# Fermi velocity and density of states near the Fermi level of crystals of two elements

We list below the Fermi velocity and density of states near the Fermi level of 15 crystals of two elements. None of these numbers is measured: all come from revPBE+SOC calculations run in FLEUR. Before these calculations, the structures were relaxed with a different method, PBE.

```
crystal     structure  mean Fermi velocity (×10⁵ m/s)  DOS within 0.2 eV of the Fermi level (states/eV per atom)
NbRu           P4/mmm                            4.42                                                       1.22
RuMo           P4/mmm                            5.84                                                       1.09
RuW            P4/mmm                            5.78                                                       1.01
TaRu           P4/mmm                            4.71                                                       1.01
PtW            P4/mmm                            4.39                                                       0.71
Hf2Cd          I4/mmm                            3.21                                                       0.70
InNi        CsCl type                            7.31                                                       0.48
InAu        CsCl type                           10.93                                                       0.41
Ga2Pt    antifluorite                            9.47                                                       0.41
In2Pt    antifluorite                           10.52                                                       0.40
Al2Pt    antifluorite                            9.48                                                       0.39
InAg        CsCl type                           12.06                                                       0.39
PtSn2        fluorite                            8.38                                                       0.36
ZrN         rock salt                            9.93                                                       0.34
Cd2Pt    antifluorite                            9.98                                                       0.33
```

Of all the crystals in the table, NbRu has the highest density of states near the Fermi level, 1.22 states/eV per atom, and Cd2Pt the lowest, 0.33 states/eV per atom. If we compare two crystals, the one with the higher density of states near the Fermi level will in most cases have the lower Fermi velocity. InAu and PtSn2 go against the tendency. Although the density of states near the Fermi level of InAu is higher (0.41 states/eV per atom versus 0.36 states/eV per atom), its Fermi velocity is higher than that of PtSn2 (10.93 ×10⁵ m/s versus 8.38 ×10⁵ m/s). Compare also RuMo with Hf2Cd: with 1.09 states/eV per atom against 0.70 states/eV per atom, the density of states near the Fermi level of RuMo is higher, and still the Fermi velocity of RuMo is higher, at 5.84 ×10⁵ m/s against 3.21 ×10⁵ m/s for Hf2Cd.